### Table of calculated band gap and effective electron mass for crystals of four elements

For 9 crystals of four elements, the band gap and effective electron mass were calculated with revPBE. The calculations were performed with GPAW, and the results are collected in the table. The geometries were not relaxed in these calculations but had been optimized earlier with PBE.

```
crystal     structure  band gap (eV)  electron mass (mₑ)
Li2NbBiO6          R3            1.4               0.766
CsTlPb2Br6     Pmn2_1            2.9               0.588
LiHf2CuSe5       Cmcm            0.5               0.521
BaSrMg4P4       P-3m1            1.3               0.517
ScInCu2O4       P-3m1            0.6               0.476
SiGeSn2O8        Cmm2            1.0               0.202
Al4SbAs2P       P-42m            0.7               0.176
Ga6SbAs2P3         C2            0.6               0.053
Ga6Sb2AsP3         C2            0.3               0.037
```

The band gap is largest for CsTlPb2Br6 (2.9 eV) and smallest for Ga6Sb2AsP3 (0.3 eV). In general, a larger band gap is accompanied by a larger effective electron mass.

This trend is not followed by SiGeSn2O8 and LiHf2CuSe5. For SiGeSn2O8, the band gap is 1.0 eV and the effective electron mass is 0.202 mₑ, while for LiHf2CuSe5 they are 0.5 eV and 0.521 mₑ. Thus the band gap of SiGeSn2O8 is larger, but its effective electron mass is smaller. Among the crystals in the table, 3 contain arsenic. Their mean band gap is 0.5 eV, while that of the others is 1.3 eV.

Band gaps from revPBE tend to be smaller than measured band gaps. Calculations of this kind do not show whether all of these crystals can be made, and some of them exist only on paper.